Using r2SCAN in the unnamed plane-wave code, the density of states near the Fermi level and defect formation energy were calculated for 16 point defects in crystals that contain silicon, and these values make up the table below.

| crystal | crystal structure | defect | DOS within 0.4 eV of the Fermi level (states/eV per atom) | defect formation energy (eV) |
|---|---|---|---|---|
| Si5C3 | P3m1 | Li interstitial, cell of 33 atoms | 0.12 | 0.6 |
| Si4GeC2 | R3m | Ge interstitial, cell of 43 atoms | 0.15 | 2.8 |
| W4Si5Ge3 | Amm2 | W vacancy (next to 6 Ge and 4 Si), cell of 23 atoms | 0.20 | 2.7 |
| HfTi7Si8 | Pm | Ti vacancy (site 1 of 7), cell of 31 atoms | 0.44 | 3.5 |
| Ti2CoNiSi8 | Cmmm | Ni interstitial, cell of 25 atoms | 0.32 | -0.3 |
| ThTc2Si2 | I4/mmm | Si-on-Tc antisite, +1.6% biaxial strain in the (001) plane, cell of 25 atoms | 0.72 | 0.8 |
| Nb2Si3C5 | P3m1 | C vacancy (site 2 of 5), cell of 39 atoms | 0.34 | 2.0 |
| Ti3MoSi4 | Pmmm | Mo-on-Ti antisite (site 3 of 3), −1.5% biaxial strain in the (010) plane, cell of 32 atoms | 0.56 | 1.3 |
| Co3NiSi8 | Cmmm | Ni-on-Si antisite (next to 2 Co and 2 Ni), cell of 24 atoms | 0.39 | 1.3 |
| Ti3TaSi4 | Pmmm | Ta vacancy, cell of 31 atoms | 0.56 | 1.3 |
| NbWSi2C4 | P3m1 | Si vacancy (site 1 of 2), cell of 31 atoms | 0.39 | 6.0 |
| Co3PdSi8 | Cmmm | N interstitial, cell of 25 atoms | 0.23 | 1.4 |
| LiAlSi | P4/nmm | Si-on-Al antisite, cell of 24 atoms | 0.14 | 0.8 |
| NiSi | P2_13 | H interstitial, cell of 33 atoms | 0.34 | 1.7 |
| Ti8Si7Ge | Pmmm | Si vacancy (site 1 of 5), cell of 31 atoms | 0.61 | 2.0 |
| CaAl8Au4Si | P4mm | Au vacancy (site 1 of 4), cell of 27 atoms | 0.29 | 3.0 |

Comparing the defect formation energy with the density of states near the Fermi level, no clear relation between the two can be seen for these crystals. The density of states near the Fermi level ranges from 0.12 states/eV per atom for the Li interstitial in Si5C3, which has the lowest density of states near the Fermi level, up to 0.72 states/eV per atom for the Si-on-Tc antisite in ThTc2Si2, which has the highest density of states near the Fermi level. The 5 crystals that contain titanium have a mean density of states near the Fermi level of 0.50 states/eV per atom, compared with 0.30 states/eV per atom for the rest. The defect energies refer to neutral defects, where atoms are exchanged with the pure elements.